The table holds calculated bulk modulus and elastic constant C13 of 12 crystals that contain cadmium. Method: Stillinger-Weber. Program: LAMMPS 22 Jul 2025.

```
crystal            bulk modulus (GPa)  C13 (GPa)
Cd5Te4Se (I-4)                   44.7         33
CdHg6Te4Se3 (R3m)                45.9         32
CdHg3Se2S2 (P3m1)                59.4         40
Zn5Cd3S8 (P3m1)                  81.9         54
Zn2CdHgSe4 (R3m)                 59.7         37
Cd4TeS3 (P-4m2)                  55.8         39
HgCdSe2 (R3m)                    52.6         33
Cd3Hg2Te5 (R3m)                  42.5         28
Cd5Hg2TeS6 (R3m)                 61.2         37
Cd2HgTe2S (P3m1)                 47.6         32
Zn2CdHgSe4 (P3m1)                59.8         37
Zn3CdHgS5 (R3m)                  83.6         58
```

Where the elastic constant C13 is higher, the bulk modulus is mostly higher too. Compare CdHg3Se2S2 and Cd5Hg2TeS6. For CdHg3Se2S2, the elastic constant C13 is 40 GPa, for Cd5Hg2TeS6 it is 37 GPa. So the elastic constant C13 of CdHg3Se2S2 is higher. But the bulk modulus of CdHg3Se2S2, 59.4 GPa, is lower than that of Cd5Hg2TeS6, 61.2 GPa. Cd5Te4Se and Cd2HgTe2S likewise do not follow the tendency. For Cd5Te4Se, the elastic constant C13 is 33 GPa. For Cd2HgTe2S, it is 32 GPa. The bulk modulus is 44.7 GPa for Cd5Te4Se and 47.6 GPa for Cd2HgTe2S. So Cd5Te4Se has the higher elastic constant C13, but its bulk modulus is lower. Zn3CdHgS5 has the highest elastic constant C13 in the table, 58 GPa. The lowest elastic constant C13 belongs to Cd3Hg2Te5, with 28 GPa. The crystals that contain zinc number 4. Their elastic constant C13 is 46 GPa on average, against 34 GPa for the others.